# Crystals of space group R-3m and their calculated basal-plane product of resistivity and mean free path, basal-plane Drude plasma energy and density

What follows is a table of 6 crystals of space group R-3m together with their basal-plane product of resistivity and mean free path, basal-plane Drude plasma energy and density, each value calculated with PBEsol in GPAW.

\begin{tabular}{lrrr}
\hline
crystal & basal-plane product of resistivity and mean free path (×10⁻¹⁶ Ω m²) & basal-plane Drude plasma energy (eV) & density (g/cm³) \\
\hline
PdIrO2 & 17.530 & 3.514 & 11.09 \\
Ta2C & 11.812 & 4.269 & 15.06 \\
MoB2 & 9.991 & 5.555 & 7.23 \\
CuPd & 6.928 & 7.024 & 10.70 \\
LiAg & 7.958 & 8.295 & 6.02 \\
IrRu & 3.898 & 10.074 & 17.80 \\
\hline
\end{tabular}

The density gives little indication of the basal-plane product of resistivity and mean free path here, since the two do not follow each other in any clear way. Of the crystals in the table, IrRu has the highest density, at 17.80 g/cm³, and LiAg the lowest density, at 6.02 g/cm³.